Calculations with PBE in VASP provided the density and volume per atom of the 8 crystals that contain palladium collected in the following table. The mean atomic mass requires no calculation of the crystal, since it is fixed by the chemical formula. With PBE, computed volumes tend to exceed the measured ones slightly, which makes the densities slightly too low.

| crystal | structure | density (g/cm³) | volume per atom (Å³) | mean atomic mass (u) |
|---|---|---|---|---|
| K2Be3Pd | P-3m1 | 2.7 | 21.7 | 35.3 |
| Na4Pd | Pm-3m | 1.9 | 34.8 | 39.7 |
| Al6NiPd5 | P4/mmm | 7.3 | 14.2 | 62.7 |
| TiPdSe2 | Pmmm | 5.6 | 23.3 | 78.1 |
| CuPd | CsCl type | 10.3 | 13.7 | 85.0 |
| PdSn2Se5 | P4/mmm | 4.3 | 35.3 | 92.3 |
| ZrPd3Ge2 | Cmmm | 9.0 | 17.1 | 92.6 |
| RbPd | P2_1/m | 4.5 | 35.7 | 95.9 |

A larger volume per atom is, for the most part, accompanied by a lower density. A counterexample is provided by RbPd and K2Be3Pd. With a volume per atom of 35.7 Å³, RbPd exceeds the 21.7 Å³ of K2Be3Pd in this respect, yet its density is higher: 4.5 g/cm³, as opposed to 2.7 g/cm³ for K2Be3Pd. The mean atomic mass of RbPd is 95.9 u, whereas that of K2Be3Pd is 35.3 u. Because density is this mass divided by the volume per atom, the heavier atoms of RbPd make it the denser crystal even though its volume per atom is larger. The values of the volume per atom span the interval between 13.7 Å³, found for CuPd, and 35.7 Å³, found for RbPd.